Computed values for crystals of space group C2/m: volume per atom and density

The volume per atom and density shown here for 8 crystals of space group C2/m come from LDA calculations run in SIESTA 5.4.2. A note on the mass column. No calculation is needed for it. It comes from the chemical formula alone.

| crystal | mean atomic mass (u) | volume per atom (Å³) | density (g/cm³) |
|---|---|---|---|
| NiAsSe3 | 74 | 20.273 | 6.07 |
| MgZnCl4 | 39 | 20.462 | 3.13 |
| AlInCu2O4 | 42 | 11.433 | 6.04 |
| MgGeO3 | 29 | 10.004 | 4.81 |
| ZnSiO3 | 28 | 9.199 | 5.11 |
| Pd3Pt2 | 142 | 14.350 | 16.42 |
| ZnSnO3 | 46 | 12.453 | 6.19 |
| ZnGeO3 | 37 | 10.108 | 6.11 |

In this set, Pd3Pt2 has the highest density: 16.42 g/cm³. MgZnCl4 lies at the other end, with 3.13 g/cm³. There is a trend here. As the density goes up, the mean atomic mass tends to go up too. Expect some exceptions.

The trend does not hold for every pair. Compare ZnSiO3 with MgZnCl4. The density of ZnSiO3 is 5.11 g/cm³, that of MgZnCl4 is 3.13 g/cm³. But the mean atomic mass of ZnSiO3 is lower, at 28 u against 39 u. MgZnCl4 is less dense than ZnSiO3, even though its atoms are heavier. The reason is that they take up more room: 20.462 Å³ per atom against 9.199 Å³. Look also at ZnGeO3 and AlInCu2O4. Here ZnGeO3 has the higher density of the two, with 6.11 g/cm³ against 6.04 g/cm³. Still, its mean atomic mass of 37 u is lower than the 42 u found for AlInCu2O4. Now follow one group of the periodic table: ZnSiO3 5.11 g/cm³, ZnGeO3 6.11 g/cm³, ZnSnO3 6.19 g/cm³. Only one element changes, moving down the group. The density rises at each step. Keep in mind that LDA tends to underestimate volumes a little. So its densities are slightly too high.